Computed substitution energy and density of states near the Fermi level for point defects in crystals that contain nickel

Here are 7 point defects in crystals that contain nickel, each with its substitution energy and density of states near the Fermi level. The numbers come from calculations with LDA, run in CP2K.

| crystal | crystal structure | defect | substitution energy (eV) | DOS within 0.4 eV of the Fermi level (states/eV per atom) |
|---|---|---|---|---|
| LaMgNi4 | F-43m | Cd-doped, cell of 24 atoms | 0.07 | 0.84 |
| NiSnSb2 | R3m | Fe-doped, cell of 28 atoms | 0.98 | 0.57 |
| LaNiBN | P4/nmm | Al-doped, cell of 32 atoms | 0.89 | 0.37 |
| TiCoNiSi6 | I4mm | Ag-doped, cell of 36 atoms | 2.95 | 0.30 |
| NiSi2 | I4/mmm | Mn-doped, −0.75% biaxial strain in the (001) plane, cell of 24 atoms | −0.17 | 0.24 |
| Al2Ni | CdI2 type | Zn-doped, cell of 27 atoms | 0.41 | 0.42 |
| CoNi3Si8 | Cmmm | Ge-doped, cell of 24 atoms | 0.70 | 0.21 |

At the top of the substitution energy scale sits Ag-doped TiCoNiSi6, with 2.95 eV. At the bottom sits Mn-doped NiSi2, with −0.17 eV. In this table, the density of states near the Fermi level and the substitution energy show no clear relation. These are neutral defects. The energies take the pure elements as the source and sink of atoms.